Minimum optical phonon frequency and Poisson's ratio of crystals that contain magnesium

Listed here are 13 crystals that contain magnesium together with their minimum optical phonon frequency and Poisson's ratio, which were obtained from PET-OMAD-S calculations in UPET 0.3.1.

```json
[
  {"crystal": "MgPt", "structure": "WC type", "min. optical phonon at Γ (cm⁻¹)": 171.66, "Poisson's ratio": 0.397},
  {"crystal": "MgHgS2", "structure": "R3m", "min. optical phonon at Γ (cm⁻¹)": 42.55, "Poisson's ratio": 0.377},
  {"crystal": "MgAg2", "structure": "Immm", "min. optical phonon at Γ (cm⁻¹)": 110.68, "Poisson's ratio": 0.360},
  {"crystal": "MgSiAs2", "structure": "P3m1", "min. optical phonon at Γ (cm⁻¹)": 62.42, "Poisson's ratio": 0.351},
  {"crystal": "Y3Mg3CuAg2", "structure": "Amm2", "min. optical phonon at Γ (cm⁻¹)": 50.60, "Poisson's ratio": 0.333},
  {"crystal": "MgNiAs", "structure": "half-Heusler", "min. optical phonon at Γ (cm⁻¹)": 182.66, "Poisson's ratio": 0.320},
  {"crystal": "MgPtPb", "structure": "Imma", "min. optical phonon at Γ (cm⁻¹)": -41.27, "Poisson's ratio": 0.304},
  {"crystal": "Li2MgCd", "structure": "F-43m", "min. optical phonon at Γ (cm⁻¹)": 161.97, "Poisson's ratio": 0.299},
  {"crystal": "Li2MgPb", "structure": "Heusler", "min. optical phonon at Γ (cm⁻¹)": 116.73, "Poisson's ratio": 0.288},
  {"crystal": "Mg2PI", "structure": "R-3m", "min. optical phonon at Γ (cm⁻¹)": 29.45, "Poisson's ratio": 0.270},
  {"crystal": "YMg2PC", "structure": "P4mm", "min. optical phonon at Γ (cm⁻¹)": 140.01, "Poisson's ratio": 0.236},
  {"crystal": "BaMg2As2", "structure": "P-3m1", "min. optical phonon at Γ (cm⁻¹)": 91.12, "Poisson's ratio": 0.218},
  {"crystal": "BaMg2P2", "structure": "P-3m1", "min. optical phonon at Γ (cm⁻¹)": 106.15, "Poisson's ratio": 0.218}
]
```

Within this set, the minimum optical phonon frequency does not follow the Poisson's ratio in any obvious way. For MgPtPb and Li2MgCd, the Poisson's ratio is nearly identical (0.304 and 0.299), whereas the minimum optical phonon frequency differs markedly (-41.27 cm⁻¹ and 161.97 cm⁻¹).

A negative frequency in the phonon table stands for an imaginary mode. Where one occurs, the structure is not stable in the form considered.